**A table of cadmium interstitials and their gap between filled and empty levels and defect formation energy**

We calculated the gap between filled and empty levels and defect formation energy for 14 cadmium interstitials with PBE in VASP, and the results are listed below.

```json
[
  {"crystal": "Mg2CdO3", "crystal structure": "I-4m2", "defect": "Cd interstitial, cell of 31 atoms", "gap between filled and empty levels (eV)": 0.86, "defect formation energy (eV)": 3.9},
  {"crystal": "CdO", "crystal structure": "zinc blende", "defect": "Cd interstitial, cell of 33 atoms", "gap between filled and empty levels (eV)": 0.00, "defect formation energy (eV)": 3.6},
  {"crystal": "MgZn3Cd2O6", "crystal structure": "C2", "defect": "Cd interstitial, cell of 37 atoms", "gap between filled and empty levels (eV)": 0.06, "defect formation energy (eV)": 2.7},
  {"crystal": "CdS", "crystal structure": "zinc blende", "defect": "Cd interstitial, cell of 33 atoms", "gap between filled and empty levels (eV)": 0.70, "defect formation energy (eV)": 2.5},
  {"crystal": "Al2CdSe4", "crystal structure": "spinel", "defect": "Cd interstitial, cell of 29 atoms", "gap between filled and empty levels (eV)": 0.00, "defect formation energy (eV)": 2.4},
  {"crystal": "ZnCdSeS", "crystal structure": "Cm", "defect": "Cd interstitial, cell of 37 atoms", "gap between filled and empty levels (eV)": 0.00, "defect formation energy (eV)": 2.3},
  {"crystal": "Cd7Se2S5", "crystal structure": "R3m", "defect": "Cd interstitial, cell of 43 atoms", "gap between filled and empty levels (eV)": 0.00, "defect formation energy (eV)": 2.1},
  {"crystal": "ZnCdSe2", "crystal structure": "R3m", "defect": "Cd interstitial, cell of 29 atoms", "gap between filled and empty levels (eV)": 0.67, "defect formation energy (eV)": 2.0},
  {"crystal": "Cd3SeS2", "crystal structure": "P3m1", "defect": "Cd interstitial, cell of 37 atoms", "gap between filled and empty levels (eV)": 0.05, "defect formation energy (eV)": 1.8},
  {"crystal": "CdTe", "crystal structure": "zinc blende", "defect": "Cd interstitial, cell of 33 atoms", "gap between filled and empty levels (eV)": 0.19, "defect formation energy (eV)": 1.6},
  {"crystal": "Zn4Cd3HgSe8", "crystal structure": "R3m", "defect": "Cd interstitial, cell of 33 atoms", "gap between filled and empty levels (eV)": 0.14, "defect formation energy (eV)": 1.5},
  {"crystal": "Cd3TeSeS", "crystal structure": "P3m1", "defect": "Cd interstitial, cell of 37 atoms", "gap between filled and empty levels (eV)": 0.02, "defect formation energy (eV)": 1.4},
  {"crystal": "CdHgSeS", "crystal structure": "R3m", "defect": "Cd interstitial, cell of 29 atoms", "gap between filled and empty levels (eV)": 0.37, "defect formation energy (eV)": 1.0},
  {"crystal": "CdPtF6", "crystal structure": "R-3", "defect": "Cd interstitial, cell of 33 atoms", "gap between filled and empty levels (eV)": 1.14, "defect formation energy (eV)": -0.2}
]
```

For this set of crystals, there is no clear link between the gap between filled and empty levels and the defect formation energy. A quick note on the defects: they are neutral, and the energies refer to atoms exchanged with the pure elements.